**Calculated volume per atom, maximum atomic spin moment and density of crystals of space group P4mm**

Each of the 9 crystals of space group P4mm below is given with its volume per atom, maximum atomic spin moment and density. These were calculated with LDA in CP2K 2026.2.

| crystal | volume per atom (Å³) | max. spin moment of an atom (μB) | density (g/cm³) |
|---|---|---|---|
| CoPO3 | 9.64 | 0.0 | 4.751 |
| BiFeO3 | 12.56 | 3.8 | 8.270 |
| Co2SeS | 15.62 | 0.0 | 6.083 |
| Mn2SeS | 16.52 | 1.5 | 5.550 |
| Cr2SeS | 16.71 | 0.3 | 5.342 |
| Na2Mn2CS | 17.17 | 1.1 | 3.222 |
| Fe2TeSe | 18.55 | 2.1 | 7.121 |
| Mn2TeSe | 19.14 | 1.7 | 6.864 |
| Cr2TeSe | 19.35 | 0.4 | 6.664 |

The density ranges from 3.222 g/cm³ for Na2Mn2CS to 8.270 g/cm³ for BiFeO3. The maximum atomic spin moment and the density tend to go together. A larger maximum atomic spin moment usually comes with a higher density. This does not hold for Na2Mn2CS and Co2SeS. Na2Mn2CS has the larger maximum atomic spin moment of the two, 1.1 μB against 0.0 μB. Its density of 3.222 g/cm³ is lower than the 6.083 g/cm³ of Co2SeS.